### The density of states near the Fermi level and work function of films that contain magnesium

The table below lists the density of states near the Fermi level and work function of 9 films that contain magnesium, all calculated with r2SCAN in VASP 6.6.1. Before any of these values were calculated, the structures were relaxed using PBE.

```
crystal              crystal structure                     film  DOS within 0.2 eV of the Fermi level (states/eV per atom)  work function (eV)
Ca3Mg2Al5Si5(11-20)                  –  10 Å, Mg at the surface                                                      0.427                 4.6
MgB2(11-20)                     P6/mmm                    4.6 Å                                                      0.458                 4.3
Mg2AlAu(0001)                        –   8 Å, Al at the surface                                                      0.295                 4.3
Mg4CdPb(110)                         –  10 Å, Cd at the surface                                                      0.515                 3.8
MgAl2(010)                        Cmmm                   18.9 Å                                                      0.393                 3.8
Mg2ZnPd(110)                   Heusler                    4.6 Å                                                      0.524                 3.7
MgCd(110)                         Pmma                    4.1 Å                                                      0.471                 3.7
YMgTl(10-10)                     P-62m                   13.1 Å                                                      0.588                 3.5
Mg2ScAu(0001)                        –   8 Å, Sc at the surface                                                      0.555                 2.4
```

The density of states near the Fermi level and the work function pull in opposite directions for most of these crystals, a higher density of states near the Fermi level generally coming with a smaller work function. The trend is not without exceptions. The density of states near the Fermi level of MgB2(11-20) is higher than that of MgAl2(010), 0.458 states/eV per atom compared with 0.393 states/eV per atom, but the work function of MgB2(11-20) is larger: 4.3 eV against 3.8 eV.